**Computed minimum direct gap and effective electron mass of crystals of two elements**

The values below were calculated, not measured. They cover minimum direct gap and effective electron mass for 7 crystals of two elements and were obtained with r2SCAN+D4 in VASP 6.6.1. Relaxation of the structures had been done with r2SCAN+D3(BJ), ahead of the calculations listed here. Unlike the other columns, the mean atomic mass followed directly from the formula.

| crystal | structure | minimum direct gap (eV) | electron mass (mₑ) | mean atomic mass (u) |
|---|---|---|---|---|
| CdCl2 | R-3m | 4.36 | 0.4 | 61.1 |
| MgI2 | P4_2/nmc | 4.00 | 0.3 | 92.7 |
| Sb2O3 | Fd-3m | 3.64 | 0.6 | 58.3 |
| ZnI2 | P4_2/nmc | 2.90 | 0.3 | 106.4 |
| CdI2 | P6_3mc | 2.79 | 0.5 | 122.1 |
| CdI2 | P4_2/nmc | 2.62 | 0.3 | 122.1 |
| HgI2 | P4_2/nmc | 1.49 | 0.2 | 151.5 |

In most pairs of crystals, the one with the larger effective electron mass had the lower mean atomic mass. CdI2 (P6_3mc) and MgI2 did not fit the tendency. CdI2 (P6_3mc) had the larger effective electron mass, 0.5 mₑ against 0.3 mₑ, and still the higher mean atomic mass, 122.1 u against 92.7 u.